**Calculated minimum direct gap, mean nearest-neighbour distance and effective hole mass of crystals that contain arsenic**

Calculated minimum direct gap, mean nearest-neighbour distance and effective hole mass are given below for 7 crystals that contain arsenic. All values were obtained with r2SCAN using VASP 6.6.1.

| crystal | structure | minimum direct gap (eV) | mean nearest-neighbour distance (Å) | hole mass (mₑ) |
|---|---|---|---|---|
| Li6AsPO8 | P23 | 5.394 | 1.7723 | 1.948 |
| Zn2SiGeAs4 | Pc | 1.099 | 2.3892 | 0.183 |
| Ga6As5P | P3m1 | 1.029 | 2.4270 | 0.164 |
| Al8SbAs7 | Pm | 1.645 | 2.4683 | 0.329 |
| Na2SnBiAsS6 | P3 | 1.685 | 2.5196 | 1.019 |
| In5AsP4 | R3m | 0.713 | 2.5638 | 0.152 |
| Sr3AlAs3 | Cmce | 1.305 | 2.7719 | 0.539 |

Where the effective hole mass is larger, the minimum direct gap is usually larger too, although the relation is not strict. Compare Sr3AlAs3 and Al8SbAs7: the effective hole mass is larger for Sr3AlAs3 (0.539 mₑ as opposed to 0.329 mₑ), yet the minimum direct gap of Sr3AlAs3 is smaller, at 1.305 eV against 1.645 eV. The effective hole mass ranges from 0.152 mₑ for In5AsP4 to 1.948 mₑ for Li6AsPO8.